For 14 crystals of space group P3m1 I give here the transverse speed of sound, elastic constant C33, longitudinal speed of sound and lattice parameter a. The values come from my own calculations with r2SCAN+rVV10, run in the unnamed plane-wave code.

```
crystal    transverse speed of sound (km/s)  C33 (GPa)  longitudinal speed of sound (km/s)   a (Å)
YAlInN3                               3.915      410.5                                 7.2  3.2308
GaAlN2                                5.052      407.5                                 8.8  3.1383
AlGa5N6                               4.515      406.2                                 7.9  3.1637
YGaInN3                               3.187      370.2                                 6.3  3.2778
YScInN3                               4.239      362.8                                 7.4  3.3278
Al3NiPt                               3.439      322.8                                 6.0  4.1041
Al3As2P                               3.760      163.4                                 6.6  3.9590
In2AsP                                2.424      128.2                                 4.5  4.2304
In3As2P                               2.383      118.5                                 4.4  4.2545
Zn2TeSe                               2.180      116.4                                 4.1  4.1393
Cd2TeSe                               1.532       77.0                                 3.4  4.4590
Pb3TeSeS                              1.921       74.1                                 3.4  4.3777
Sn3TeSeS                              1.727       39.0                                 3.2  4.2595
GeSn2Se2S                             2.014       36.4                                 3.5  4.0575
```

A higher longitudinal speed of sound mostly goes with a higher elastic constant C33 in this table. The tendency does not hold for AlGa5N6 and YAlInN3: with 7.9 km/s the longitudinal speed of sound of AlGa5N6 is higher than the 7.2 km/s of YAlInN3, while the elastic constant C33 of AlGa5N6, 406.2 GPa, is lower than that of YAlInN3, 410.5 GPa. The 5 crystals that contain nitrogen have a mean elastic constant C33 of 391.4 GPa. The others average 119.5 GPa. No crystal here exceeds the elastic constant C33 of YAlInN3, which is 410.5 GPa, and none falls below that of GeSn2Se2S, which is 36.4 GPa.